### Maximum zone-centre phonon frequency without LO shift and formation energy of crystals of space group I-4m2

The maximum zone-centre phonon frequency without LO shift and formation energy given below for 9 crystals of space group I-4m2 come from calculations with PBE in Quantum ESPRESSO 7.5. The mean atomic mass listed in the table is taken from the formula rather than from the calculations.

| crystal | max. phonon at Γ, no LO shift (cm⁻¹) | formation energy (eV/atom) | mean atomic mass (u) |
|---|---|---|---|
| ZrHfO4 | 612 | -3.448 | 55.6 |
| ZrTiO4 | 638 | -3.201 | 33.8 |
| LaTaSi2O8 | 1005 | -2.828 | 42.0 |
| KGaF4 | 594 | -2.660 | 30.8 |
| Sc2AlN3 | 684 | -1.463 | 26.5 |
| MgCd4TeS4 | 325 | -0.735 | 73.0 |
| ZnCd2Te3 | 169 | -0.443 | 112.2 |
| Ga3BiP2 | 323 | -0.179 | 80.0 |
| Si5Sn | 467 | 0.100 | 43.2 |

At one end of the range sits LaTaSi2O8, whose maximum zone-centre phonon frequency without LO shift is 1005 cm⁻¹, and at the other end sits ZnCd2Te3, with 169 cm⁻¹. The maximum zone-centre phonon frequency without LO shift and the mean atomic mass broadly move in opposite directions: a higher maximum zone-centre phonon frequency without LO shift usually comes with a lower mean atomic mass. A counterexample is LaTaSi2O8, whose maximum zone-centre phonon frequency without LO shift (1005 cm⁻¹) is higher than that of KGaF4 (594 cm⁻¹) but whose mean atomic mass (42.0 u) is higher than the value for KGaF4 (30.8 u). The mean maximum zone-centre phonon frequency without LO shift is 752 cm⁻¹ among the 3 crystals that contain oxygen and 427 cm⁻¹ among those that do not.